**Crystals of space group Pmmm that contain sulfur: formation energy, density and lattice parameter a**

Formation energy, density and lattice parameter a, calculated with MACE-MPA-0 in MACE, for 7 crystals of space group Pmmm that contain sulfur. Values are below. Mean atomic mass was taken from the chemical formula. No calculation involved.

| crystal | mean atomic mass (u) | formation energy (eV/atom) | density (g/cm³) | a (Å) |
|---|---|---|---|---|
| CaCuSO | 37.9 | -1.28 | 3.767 | 3.674 |
| MgCuSO | 34.0 | -0.81 | 3.849 | 3.341 |
| SrCuSO | 49.8 | -1.26 | 4.470 | 3.909 |
| Ge3SnS4 | 58.1 | -0.24 | 4.490 | 3.916 |
| Sn4TeSe2S | 99.1 | -0.38 | 5.800 | 4.310 |
| ZrHf3S8 | 73.6 | -1.27 | 6.086 | 4.687 |
| Cd3Hg3Te5S | 134.1 | -0.18 | 7.904 | 4.262 |

ZrHf3S8 has the largest lattice parameter a in the table, 4.687 Å. MgCuSO has the smallest, 3.341 Å. Most crystals here follow one pattern. The higher the density, the larger the lattice parameter a. A few break it.

MgCuSO and CaCuSO go against this. Density: 3.849 g/cm³ for MgCuSO, 3.767 g/cm³ for CaCuSO. Lattice parameter a: 3.341 Å for MgCuSO, 3.674 Å for CaCuSO. So MgCuSO has the higher density but the smaller lattice parameter a. The 3 crystals that contain oxygen average 3.641 Å in lattice parameter a. The others average 4.294 Å. Series with one element swapped down its group: MgCuSO 3.341 Å, CaCuSO 3.674 Å, SrCuSO 3.909 Å. Each step raises lattice parameter a.